The data set covers 11 films with (11-20) faces that contain selenium. For each of them the table gives the electron affinity, band gap and ionisation energy, calculated with LDA in GPAW. Before these calculations, the crystal structures were relaxed with r2SCAN.

| crystal | crystal structure | film | electron affinity (eV) | band gap (eV) | ionisation energy (eV) |
|---|---|---|---|---|---|
| MgPbTeSe(11-20) | R3m | 6.4 Å | 4.2 | 0.7 | 4.90 |
| GeSn2Te2Se(11-20) | P3m1 | 6.4 Å | 4.2 | 0.7 | 4.91 |
| GeSnSeS(11-20) | R3m | 6.0 Å | 4.4 | 0.8 | 5.23 |
| Cd2HgTe2Se(11-20) | P3m1 | 9.0 Å | 4.5 | 1.0 | 5.48 |
| ZnHgSeS(11-20) | R3m | 8.1 Å | 4.8 | 1.1 | 5.90 |
| MgCd2Te2Se(11-20) | P3m1 | 6.7 Å | 4.0 | 1.7 | 5.70 |
| Mg3HgSe2S2(11-20) | P3m1 | 10.4 Å | 4.4 | 1.7 | 6.06 |
| Ca3SeS2(11-20) | P-6m2 | 10.0 Å | 2.7 | 1.9 | 4.64 |
| BeCdHgSe3(11-20) | P3m1 | 4.1 Å | 4.0 | 2.1 | 6.09 |
| MgBeSe2(11-20) | P3m1 | 11.6 Å | 3.2 | 2.8 | 5.95 |
| Zn2TeSe(11-20) | P3m1 | 4.2 Å | 3.1 | 2.9 | 5.98 |

Crystals with a larger electron affinity mostly have a smaller band gap. Against this tendency, the band gap of ZnHgSeS(11-20) (1.1 eV) is larger than that of MgPbTeSe(11-20) (0.7 eV), although ZnHgSeS(11-20) has a larger electron affinity (4.8 eV against 4.2 eV). Cd2HgTe2Se(11-20) and GeSn2Te2Se(11-20) also go against the tendency. Cd2HgTe2Se(11-20) has the larger electron affinity (4.5 eV against 4.2 eV), yet its band gap of 1.0 eV is larger than that of GeSn2Te2Se(11-20), which is 0.7 eV.